Below you will find 8 crystals of space group R3m that contain platinum. Their elastic constant C12 and shear modulus were calculated with MACE-MPA-0, and MACE was the program used.

```
crystal      C12 (GPa)  shear modulus (GPa)
Pt4TeS7           37.9                20.99
Ti2NiPtSn2        97.1                53.31
Zr2NiPtSn2        99.4                58.97
Hf2NiPtSn2        99.9                62.14
CaMgPt3O8        109.8                38.94
Co3Ni4Pd8Pt      133.8                69.85
Co2NiPt          153.6                97.83
Fe2Co3Pt3        159.0                66.65
```

Looking down the column, Co2NiPt has the highest shear modulus in the table (97.83 GPa), while Pt4TeS7 has the lowest (20.99 GPa). Next, compare elastic constant C12 and shear modulus. In this table, a higher elastic constant C12 usually goes along with a higher shear modulus. Not every pair follows it. Compare CaMgPt3O8 and Zr2NiPtSn2: the elastic constant C12 of CaMgPt3O8 is 109.8 GPa, that of Zr2NiPtSn2 is 99.4 GPa, but for the shear modulus we find 38.94 GPa for CaMgPt3O8 and 58.97 GPa for Zr2NiPtSn2, so the shear modulus of CaMgPt3O8 is lower. Consider the series Ti2NiPtSn2 53.31 GPa, Zr2NiPtSn2 58.97 GPa, Hf2NiPtSn2 62.14 GPa. From one crystal to the next, a single element is replaced by the one below it in the same group, and each time the shear modulus increases. On average, the shear modulus is 78.11 GPa for the 3 crystals that contain cobalt and 46.87 GPa for the remaining ones.